**Table of formation energy, density and volume per atom for crystals that contain nitrogen**

For 12 crystals that contain nitrogen, the formation energy, density and volume per atom given here were calculated with PBEsol, using Quantum ESPRESSO 7.5. Unlike the other columns, the mean atomic mass comes from the formula alone and not from the calculations.

| crystal | formation energy (eV/atom) | density (g/cm³) | mean atomic mass (u) | volume per atom (Å³) |
|---|---|---|---|---|
| Zr3Hf3CN5 (P2/m) | -1.829 | 10.5 | 74 | 11.74 |
| TaNbN2 (P321) | -1.369 | 11.2 | 75 | 11.22 |
| Ti8CN3 (C222) | -1.280 | 4.8 | 36 | 12.50 |
| TiMoN2 (Cc) | -1.213 | 7.4 | 43 | 9.63 |
| Sc3In2N5 (C2/m) | -1.170 | 6.2 | 43 | 11.70 |
| Ta2Nb3N5 (R-3m) | -1.162 | 11.2 | 71 | 10.49 |
| ZrSi2N4 (Imma) | -0.990 | 4.8 | 29 | 10.09 |
| Y2ScAlIn4N8 (P3m1) | -0.751 | 5.6 | 51 | 15.22 |
| Al4As2PN (I-4) | -0.613 | 3.4 | 38 | 18.31 |
| Sr3Zr3In2N2 (P-4m2) | -0.611 | 6.1 | 79 | 21.79 |
| AlGa5PN5 (P3m1) | -0.574 | 5.3 | 40 | 12.46 |
| Al3Ga3As2N4 (Pmm2) | -0.553 | 4.9 | 41 | 14.11 |

Where the mean atomic mass is higher, the density is mostly higher as well. Not every pair follows the pattern. For Sr3Zr3In2N2 and Ta2Nb3N5, the mean atomic masses are 79 u and 71 u, so Sr3Zr3In2N2 has the higher mean atomic mass, yet the densities are 6.1 g/cm³ and 11.2 g/cm³, and the density of Sr3Zr3In2N2 is the lower one. The lower density of Sr3Zr3In2N2 compared with Ta2Nb3N5 comes from its volume per atom, 21.79 Å³ against 10.49 Å³. This outweighs the heavier atoms of Sr3Zr3In2N2, since density is simply mean atomic mass over volume per atom. The 4 crystals that contain aluminium have a mean density of 4.8 g/cm³, and the others one of 7.8 g/cm³.